The band gap on the k-point mesh and formation energy of 19 crystals that contain iron follow. They were calculated with VASP, using PBE+U. Zero stands for any gap under 0.1 eV. The mean atomic mass is not a calculated result. It follows from the formula.

| crystal | structure | mean atomic mass (u) | gap on the k-point mesh (eV) | formation energy (eV/atom) |
|---|---|---|---|---|
| AlFe3B6O15 | R3 | 20.0 | 2.5 | −2.54 |
| Li2FeF5 | C2/c | 20.6 | 3.9 | −2.94 |
| LiFeSiO4 | Pnma | 22.1 | 2.8 | −2.55 |
| Na6FeO4 | P6_3mc | 23.4 | 0.1 | −1.44 |
| Li3FeAs2O8 | C2/c | 25.3 | 2.5 | −2.01 |
| K2FeSi2O6 | C222_1 | 26.0 | 2.7 | −2.68 |
| Fe3PO7 | R3m | 28.2 | 2.7 | −2.05 |
| KZr2FeF11 | C2/m | 32.4 | 4.0 | −3.70 |
| Cr3Fe2CoO8 | Cm | 32.5 | 1.1 | −1.99 |
| MnFe4O7 | C2/c | 32.5 | 2.0 | −1.70 |
| Fe6SiO8 | P6_3mc | 32.7 | 1.0 | −1.49 |
| Fe9Ni3O16 | Pmm2 | 33.4 | 1.7 | −1.56 |
| BaYFe3O7 | Cmm2 | 42.1 | 2.8 | −2.41 |
| Sr2FeO3F | P4/nmm | 42.6 | 2.9 | −2.91 |
| Sr4MnFeO6 | Cc | 46.4 | 1.8 | −2.59 |
| TbFe2SnO6 | Amm2 | 48.5 | 0.0 | −2.15 |
| Rb6MnFeO5 | Cm | 54.1 | 0.7 | −1.46 |
| TlFeNiO4 | Pnma | 54.7 | 0.3 | −1.24 |
| Ba4La2Fe6O13 | Fmmm | 54.8 | 1.7 | −2.44 |

The highest formation energy belongs to TlFeNiO4, at −1.24 eV/atom. The lowest formation energy belongs to KZr2FeF11, at −3.70 eV/atom. In most cases a higher formation energy goes with a smaller band gap on the k-point mesh. This is a tendency, not a law. Not every pair fits. For Fe9Ni3O16 the formation energy is −1.56 eV/atom and the band gap on the k-point mesh is 1.7 eV. For TbFe2SnO6 they are −2.15 eV/atom and 0.0 eV. The band gap on the k-point mesh of Fe9Ni3O16 is larger, although its formation energy is higher. Crystals that contain fluorine: 3 entries, mean formation energy −3.18 eV/atom. All others: mean formation energy −2.02 eV/atom.